We calculated the minimum direct gaps of 15 crystals that contain barium with rev-vdW-DF2, using CP2K 2026.2, and list them in the following table. All calculations used structures relaxed beforehand with r2SCAN. The mean atomic mass is not a calculated result but follows from the chemical formula.

| crystal | structure | mean atomic mass (u) | minimum direct gap (eV) |
|---|---|---|---|
| BaTiAg2S4 | I222 | 66 | 0.349 |
| Ba2ScNbO6 | P4/mmm | 51 | 0.717 |
| Ba2CuAg3O4 | C2/m | 73 | 1.692 |
| BaSnS2 | P2_1/c | 80 | 1.803 |
| BaTiO3 | cubic perovskite | 47 | 1.874 |
| Ba2ZrTiO6 | Fm-3m | 51 | 2.285 |
| Ba2ZrPbO6 | I4/m | 67 | 2.291 |
| Ba2ZrTiO6 | P4/mmm | 51 | 2.320 |
| Ba2HfTiO6 | P4/mmm | 60 | 2.399 |
| Ba2HfTiO6 | Fm-3m | 60 | 2.466 |
| Ba3ZrTi2O9 | Pmm2 | 50 | 2.527 |
| Ba3CaNb2O9 | P6_3/mmc | 52 | 3.165 |
| Ba2ZrHfO6 | Fm-3m | 64 | 3.316 |
| BaSrHf2O6 | P4/mmm | 68 | 4.047 |
| Ba2ZrSnO6 | Fm-3m | 58 | 4.097 |

Within these crystals, the minimum direct gap gives little guide to the mean atomic mass.